We calculated Debye temperature and shear modulus for 15 crystals of space group P4/mmm. The method was PBE and the program was VASP 6.6.1. The results are collected in the table below.

| crystal | elastic Debye temperature (K) | shear modulus (GPa) |
|---|---|---|
| GePbSe2 | 240 | 32.0 |
| Li4PbSe2I2 | 179 | 11.3 |
| AuPd | 214 | 39.9 |
| Pb2TeS | 194 | 25.8 |
| YAlIn2 | 262 | 31.4 |
| ZrHfN2 | 558 | 154.1 |
| ZnPt | 285 | 64.2 |
| Pt2SiGe | 145 | 15.0 |
| AgAu | 178 | 27.4 |
| ScH2F | 518 | 26.8 |
| La2MgZn | 222 | 22.4 |
| YSc2GaN4 | 686 | 119.2 |
| MgCdO2 | 485 | 65.2 |
| Sc2PBr3 | 320 | 31.8 |
| TiVC2 | 952 | 201.3 |

The Debye temperature and the shear modulus tend to move together. A crystal with a higher Debye temperature usually has a higher shear modulus as well. Not every pair fits. Compare ScH2F (Debye temperature 518 K, shear modulus 26.8 GPa) with AuPd (Debye temperature 214 K, shear modulus 39.9 GPa). The Debye temperature is higher for ScH2F, and yet the shear modulus is lower. La2MgZn and AgAu also go against the tendency. With 222 K, the Debye temperature of La2MgZn is higher than the 178 K of AgAu. Its shear modulus, however, is lower, at 22.4 GPa compared with 27.4 GPa. The shear modulus is highest for TiVC2 (201.3 GPa) and lowest for Li4PbSe2I2 (11.3 GPa).